Density of states near the Fermi level and maximum shift of a host atom across point defects in crystals that contain silicon

This page collects the calculated density of states near the Fermi level and maximum shift of a host atom of 10 point defects in crystals that contain silicon, obtained with PBE in VASP.

```
crystal   crystal structure                                                      defect  DOS within 0.4 eV of the Fermi level (states/eV per atom)  max. shift of a host atom (Å)
WMoSi4                 Cmmm                         Si-on-Mo antisite, cell of 36 atoms                                                      0.241                          0.049
Si3C2                  R-3m                            F interstitial, cell of 41 atoms                                                      0.103                          0.079
ZrTiSi4                F222  Si vacancy (next to 9 Si, 2 Ti and 3 Zr), cell of 35 atoms                                                      0.439                          0.093
Ni3RuSi8               Cmmm                           Ni interstitial, cell of 25 atoms                                                      0.283                          0.136
HfTiSi4                Amm2                         Si-on-Hf antisite, cell of 30 atoms                                                      0.290                          0.156
FeSi2                P4/mmm                            N interstitial, cell of 25 atoms                                                      0.381                          0.307
Si4GeC3                Amm2                                Ge vacancy, cell of 31 atoms                                                      0.110                          0.454
Ti3TaSi4               Pmmm                            O interstitial, cell of 33 atoms                                                      0.570                          0.531
MoSiC2               P6_3mc         C vacancy (next to 3 Mo and 1 Si), cell of 31 atoms                                                      0.474                          0.588
Mg14SiBi               Amm2                  Mg vacancy (site 5 of 7), cell of 31 atoms                                                      0.449                          0.740
```

The maximum shift of a host atom ranges from 0.049 Å for the Si-on-Mo antisite in WMoSi4 to 0.740 Å for the Mg vacancy in Mg14SiBi. In most cases, a crystal with a higher density of states near the Fermi level also has a larger maximum shift of a host atom.

The Si vacancy in ZrTiSi4 goes against this: its density of states near the Fermi level is higher than that of the Ge vacancy in Si4GeC3 (0.439 states/eV per atom against 0.110 states/eV per atom), yet its maximum shift of a host atom is smaller (0.093 Å against 0.454 Å). The O interstitial in Ti3TaSi4 and the Mg vacancy in Mg14SiBi are another exception: the O interstitial in Ti3TaSi4 has the higher density of states near the Fermi level (0.570 states/eV per atom against 0.449 states/eV per atom), but its maximum shift of a host atom is smaller (0.531 Å against 0.740 Å).